# Substitution energy, distance to the site's neighbours and change in volume per atom for a set of point defects in crystals that contain copper

The table below lists 15 point defects in crystals that contain copper with their substitution energy, distance to the site's neighbours and change in volume per atom, all calculated with r2SCAN in the unnamed plane-wave code.

| crystal | crystal structure | defect | substitution energy (eV) | mean distance to neighbours (Å) | change in volume (%) |
|---|---|---|---|---|---|
| Cu4O3 | I4_1/amd | P-doped, cell of 28 atoms | 3.4 | 2.11 | 4.90 |
| Cu3AsS4 | Pmn2_1 | I-doped, cell of 32 atoms | 1.2 | 2.73 | 3.68 |
| CuPd | CsCl type | Cd-doped, cell of 32 atoms | -0.7 | 2.67 | 1.77 |
| Cu3PSe4 | I-42m | As-doped, cell of 32 atoms | 0.1 | 2.42 | 1.22 |
| CaCuP | P6_3/mmc | Pd-doped, cell of 24 atoms | -0.5 | 2.38 | 1.10 |
| Ca3Zn2Cu2P4 | P-3m1 | Si-doped, cell of 33 atoms | 1.7 | 2.33 | 0.86 |
| LaCu2Ge2 | I4/mmm | Ru-doped, cell of 25 atoms | 0.1 | 2.45 | 0.60 |
| CuPt7 | Fm-3m | Au-doped, cell of 32 atoms | 0.5 | 2.78 | 0.48 |
| CaCu2O3 | Pmmn | N-doped, cell of 48 atoms | 4.1 | 1.82 | 0.27 |
| Cu2ZnSnS4 | I-42m | Pt-doped, cell of 32 atoms | 2.4 | 2.35 | 0.18 |
| Cu3Ge | P6_3/mmc | Li-doped, cell of 24 atoms | -0.6 | 2.60 | 0.13 |
| CdCu2GeSe4 | I-42m | As-doped, cell of 32 atoms | 1.0 | 2.42 | -0.14 |
| Cu2ZnSnSe4 | I-42m | Si-doped, cell of 32 atoms | 2.4 | 2.39 | -0.48 |
| Th8Cd3Cu | P422 | Ga-doped, cell of 24 atoms | -1.0 | 2.78 | -0.91 |
| InCuSe2 | I-42d | Li-doped, cell of 40 atoms | -0.2 | 2.52 | -1.26 |

Among the 3 crystals that contain calcium, the mean distance to the site's neighbours comes to 2.18 Å. The other crystals reach a mean of 2.52 Å. There is a tendency for a higher substitution energy to come with a smaller distance to the site's neighbours, with some exceptions. For I-doped Cu3AsS4 against Pd-doped CaCuP it works the other way: the higher substitution energy belongs to I-doped Cu3AsS4 (1.2 eV against -0.5 eV), but the distance to the site's neighbours of I-doped Cu3AsS4 is larger (2.73 Å against 2.38 Å). Au-doped CuPt7 is another exception: its substitution energy is higher than that of Li-doped Cu3Ge (0.5 eV against -0.6 eV), yet its distance to the site's neighbours is larger (2.78 Å against 2.60 Å).

For the defects, we take the neutral charge state and measure energies against the pure elements as the source and sink of atoms.